Poisson's ratio and lattice parameter b of crystals of space group P-1

The table lists the Poisson's ratio and lattice parameter b of 7 crystals of space group P-1. We calculate all values with PBE in the unnamed code.

```
crystal        Poisson's ratio   b (Å)
CaAl2Ga2O7                0.33  7.9487
HfWO4                     0.31  5.1382
NaLiCu2O4                 0.29  5.1838
In2AsO5                   0.28  6.5838
In2PO5                    0.27  6.4564
Sc8Al2GaInN12             0.24  6.3179
Li2CuMo2O8                0.22  5.5112
```

The lattice parameter b does not follow the Poisson's ratio in any clear way here.